The table below gives density of states near the Fermi level and mean nearest-neighbour distance for 15 single layers, all calculated with PBEsol using CP2K 2026.2.

```
crystal     DOS within 0.2 eV of the Fermi level (states/eV per atom)  mean nearest-neighbour distance (Å)
Nb2PdTe6                                                         0.30                               2.7294
HfTe2                                                            0.26                               2.8809
TaIN                                                             0.49                               2.3380
WTeO6                                                            0.24                               1.8575
TaNb2S6                                                          0.48                               2.4451
MoTeO6                                                           0.21                               1.8468
TaNb2Te6                                                         0.66                               2.7849
TaNb2O6                                                          0.18                               1.9938
TiSnTe2Se2                                                       0.34                               2.6642
WTe2                                                             0.16                               2.7365
MnBrO                                                            0.35                               2.1365
TiBrO                                                            0.52                               2.1908
ReTeS                                                            0.79                               2.5067
FeS                                                              0.50                               2.1501
TaNb2Se6                                                         0.65                               2.5797
```

Density of states near the Fermi level ranges from 0.16 states/eV per atom for WTe2 up to 0.79 states/eV per atom for ReTeS. Knowing the mean nearest-neighbour distance of a crystal here tells you little about its density of states near the Fermi level. For the crystals that contain sulfur, 3 in all, the density of states near the Fermi level averages 0.59 states/eV per atom. For the remaining ones it averages 0.36 states/eV per atom.